The table below gives the maximum zone-centre phonon frequency without LO shift, volume per atom and band gap of 8 crystals that contain mercury, which I calculated with PBE+D3(BJ) in the unnamed plane-wave code. As is usual with PBE+D3(BJ), the calculated band gaps are likely smaller than the measured ones.

| crystal | structure | max. phonon at Γ, no LO shift (cm⁻¹) | volume per atom (Å³) | band gap (eV) |
|---|---|---|---|---|
| HgPbTeSe | R3m | 142 | 35.31 | 0.6 |
| ZnHgTeSe | Pmm2 | 168 | 25.41 | 0.0 |
| Hg2AsBr | R3m | 186 | 31.81 | 0.0 |
| HgSe | P3_221 | 209 | 25.83 | 0.6 |
| CdHgTeS | P3m1 | 254 | 30.07 | 0.0 |
| GaHgS2 | P-6m2 | 277 | 25.05 | 0.0 |
| Hg2BrN | R3m | 460 | 24.11 | 0.0 |
| CaHgH3F | Amm2 | 1400 | 14.48 | 0.0 |

As a rule, a larger volume per atom goes with a lower maximum zone-centre phonon frequency without LO shift here, with some exceptions. CdHgTeS and ZnHgTeSe go against this: CdHgTeS has the larger volume per atom of the two (30.07 Å³ against 25.41 Å³), yet its maximum zone-centre phonon frequency without LO shift is higher (254 cm⁻¹ against 168 cm⁻¹). The maximum zone-centre phonon frequency without LO shift is highest for CaHgH3F and lowest for HgPbTeSe.